The volume per atom and density shown for the following 16 crystals of space group P4/mmm that contain aluminium were obtained by calculation, with PBE as the method and VASP as the code. Mean atomic masses are derived from the formulas and are not outputs of the calculations.

| crystal | volume per atom (Å³) | density (g/cm³) | mean atomic mass (u) |
|---|---|---|---|
| ZrAl5N6 | 9.3 | 4.6 | 26 |
| Al7Ni8 | 12.9 | 5.7 | 44 |
| TiAl4Ni3 | 13.1 | 5.2 | 41 |
| Al2Ge3B3N | 13.4 | 4.4 | 35 |
| Al2O | 13.7 | 2.8 | 23 |
| Al3WB2 | 14.3 | 5.5 | 48 |
| Al3H | 14.8 | 2.3 | 20 |
| ScAl5 | 17.4 | 2.9 | 30 |
| Al5Cl | 17.7 | 2.7 | 28 |
| Al3B2Sb | 20.9 | 3.0 | 37 |
| Al2Cl | 21.7 | 2.3 | 30 |
| AlInAsP3 | 23.5 | 3.7 | 52 |
| Ca2AlO | 26.5 | 1.9 | 31 |
| YAlSe3 | 28.0 | 4.2 | 71 |
| Ca4AlO | 30.8 | 1.8 | 34 |
| TaAl5 | 34.4 | 2.5 | 53 |

At 34.4 Å³, the volume per atom of TaAl5 is the largest in the set. At the other end is ZrAl5N6, with 9.3 Å³. Crystals with a larger volume per atom tend to have a lower density. Compare YAlSe3 with Al3H: the volume per atom is 28.0 Å³ for YAlSe3 and 14.8 Å³ for Al3H, so YAlSe3 has the larger volume per atom. Its density, however, is higher, 4.2 g/cm³ against 2.3 g/cm³. YAlSe3 takes up more volume per atom than Al3H, yet it is denser. This is explained by its mean atomic mass of 71 u, compared with 20 u, as density is mass over volume per atom.

The densities here are likely slightly too low, since PBE usually gives volumes slightly larger than measured.